### Density of states near the Fermi level and substitution energy across a set of sodium-doped crystals

None of the values in this table are measured. The density of states near the Fermi level and substitution energy of these 11 sodium-doped crystals come from PBE calculations carried out in VASP.

<table>
<tr><th>crystal</th><th>crystal structure</th><th>defect</th><th>DOS within 0.4 eV of the Fermi level (states/eV per atom)</th><th>substitution energy (eV)</th></tr>
<tr><td>ZrHfCN</td><td>R3m</td><td>Na-doped, cell of 28 atoms</td><td>0.2</td><td>4.071</td></tr>
<tr><td>HfTi2C3</td><td>P-3m1</td><td>Na-doped, cell of 24 atoms</td><td>0.3</td><td>7.121</td></tr>
<tr><td>HfTiBN</td><td>R3m</td><td>Na-doped, cell of 28 atoms</td><td>0.3</td><td>5.085</td></tr>
<tr><td>Li2FeCoP2</td><td>P-4m2</td><td>Na-doped, cell of 24 atoms</td><td>0.3</td><td>0.869</td></tr>
<tr><td>LiTi2O4</td><td>spinel</td><td>Na-doped, cell of 28 atoms</td><td>0.4</td><td>0.925</td></tr>
<tr><td>TiAl3</td><td>I4/mmm</td><td>Na-doped, cell of 32 atoms</td><td>0.4</td><td>2.503</td></tr>
<tr><td>HfMoC2</td><td>P-3m1</td><td>Na-doped, cell of 36 atoms</td><td>0.4</td><td>3.595</td></tr>
<tr><td>ZrTi3Si4</td><td>Pm</td><td>Na-doped, −2.4% biaxial strain in the (100) plane, cell of 32 atoms</td><td>0.4</td><td>3.443</td></tr>
<tr><td>Ca4InBi</td><td>P4mm</td><td>Na-doped, cell of 24 atoms</td><td>0.6</td><td>0.603</td></tr>
<tr><td>ZrNi2</td><td>cubic Laves</td><td>Na-doped, cell of 24 atoms</td><td>1.0</td><td>1.314</td></tr>
<tr><td>BaSr</td><td>CsCl type</td><td>Na-doped, cell of 32 atoms</td><td>1.5</td><td>0.218</td></tr>
</table>

In most cases, going to a crystal with a higher substitution energy brings a lower density of states near the Fermi level. A counterexample is Na-doped HfMoC2, which has a higher substitution energy than Na-doped Li2FeCoP2 (3.595 eV against 0.869 eV) and still a density of states near the Fermi level that is higher (0.4 states/eV per atom against 0.3 states/eV per atom). If we sort the table by substitution energy, Na-doped HfTi2C3 comes out on top with 7.121 eV and Na-doped BaSr at the bottom with 0.218 eV. Averaged over the 4 crystals that contain hafnium, the substitution energy is 4.968 eV, compared with 1.411 eV for the remaining ones. The defect energies assume neutral defects and atoms exchanged with the pure elements.